## Results for crystals of space group P3m1: elastic constant C12, elastic constant C11, elastic constant C13 and effective hole mass

Below are 14 crystals of space group P3m1 with their elastic constant C12, elastic constant C11, elastic constant C13 and effective hole mass. All values come from PBE calculations run in the unnamed code.

```
crystal      C12 (GPa)  C11 (GPa)  C13 (GPa)  hole mass (mₑ)
YAlInN3          136.5     303.22       85.6            0.72
ZnSiN2           113.0     301.12       76.7            0.60
ScAl3Ga2N6       112.0     315.47       96.3            0.72
Y2GaN3            96.7     163.81       97.8            2.35
Si4GeC5           95.6     468.02       50.2            0.56
AlBPN             78.0     359.82       55.1            0.40
Al2B2AsPN2        73.8     341.39       50.6            0.32
Mg3ZnHg2S6        43.9      79.69       38.5            0.48
Be3HgSeS3         43.0     119.49       38.5            0.68
AlIn2AsP2         39.4     110.40       33.0            0.12
Be3Cd3Se5S        37.0      79.21       35.6            0.42
Mg6TeSe5          34.7      64.36       29.7            0.53
Mg2Cd2TeSe3       33.8      61.43       28.4            0.42
CsAu3PCl          11.9      28.98        6.2            0.32
```

The effective hole mass is largest for Y2GaN3 and smallest for AlIn2AsP2, with values of 2.35 mₑ and 0.12 mₑ. There is a general tendency for the elastic constant C13 to be higher in crystals where the effective hole mass is larger. The tendency does not hold for Mg6TeSe5 and Al2B2AsPN2. With an effective hole mass of 0.53 mₑ against 0.32 mₑ, Mg6TeSe5 still has an elastic constant C13 of 29.7 GPa, which is lower than the 50.6 GPa of Al2B2AsPN2. The mean effective hole mass is 0.29 mₑ for the 4 crystals that contain phosphorus and 0.75 mₑ for all others.